The table lists the longitudinal speed of sound, transverse speed of sound and bulk modulus of 10 crystals that contain tantalum. All values were calculated with SevenNet-0 in SevenNet 0.13.0.

```
crystal,structure,longitudinal speed of sound (km/s),transverse speed of sound (km/s),bulk modulus (GPa)
TaAuO4,P2/c,3.0,1.54,52.5
TaCd2N3,C2/m,3.9,1.58,112.5
TiTa3Cr2C6,P3,5.1,2.15,192.7
TaNbCo4,Pmma,5.0,2.23,205.4
TaMoC2,P4/mmm,5.8,2.41,300.0
TaVCdO6,Cm,4.9,2.51,99.5
TaNb5N6,P-6m2,6.8,3.08,309.8
ScTaO4,Pc,5.8,3.28,138.7
TaNbN2,P-62m,6.8,3.65,326.8
Sr4TaNbAl2O12,I4/mmm,7.2,4.15,166.3
```

The bulk modulus is highest for TaNbN2 and lowest for TaAuO4. Crystals with a higher bulk modulus mostly have a higher longitudinal speed of sound as well. The tendency does not hold for TaMoC2 and Sr4TaNbAl2O12. Although the bulk modulus of TaMoC2 is higher (300.0 GPa against 166.3 GPa), its longitudinal speed of sound is lower (5.8 km/s against 7.2 km/s). TaNbCo4 and ScTaO4 are also an exception. TaNbCo4 has the higher bulk modulus (205.4 GPa against 138.7 GPa), yet its longitudinal speed of sound is lower (5.0 km/s against 5.8 km/s). Crystals that contain oxygen (4 of them) have a mean bulk modulus of 114.2 GPa, compared with 241.2 GPa for the others.